Calculations with evGW@r2SCAN in VASP 6.6.1 gave the band gaps of 10 crystals that contain antimony, which are listed in the table. Before these calculations, all structures were relaxed with r2SCAN. The mean atomic mass in the table was not a result of the calculations but followed from the formula.

```
crystal            band gap (eV)  mean atomic mass (u)
Li3Sb (I4/mmm)             1.480                 35.65
AlIn6Sb7 (R3)              0.372                112.02
Li9Sb2As (Immm)            1.583                 31.74
Li9SbAs2 (Immm)            1.807                 27.84
Al3SbAs2 (I-4m2)           2.094                 58.76
Ga6SbAsP4 (C222)           1.696                 61.58
Al6Sb3As2P (Cm)            1.464                 59.00
Al6SbAsP4 (C222)           2.051                 40.21
Ga3InSb4 (P-43m)           0.579                101.38
GaIn4Sb2P3 (Imm2)          0.600                 86.54
```

In most pairs of crystals, the one with the higher mean atomic mass had the smaller band gap. Al3SbAs2 and Li9Sb2As did not fit this. The mean atomic mass of Al3SbAs2 was higher (58.76 u against 31.74 u), but its band gap, 2.094 eV, was larger than the 1.583 eV of Li9Sb2As. Another exception was found for Ga6SbAsP4, which had a higher mean atomic mass than Li3Sb (61.58 u and 35.65 u) but a band gap that was larger (1.696 eV and 1.480 eV). Of the crystals in the table, 3 contain indium. Their mean band gap was 0.517 eV, against 1.739 eV for the others.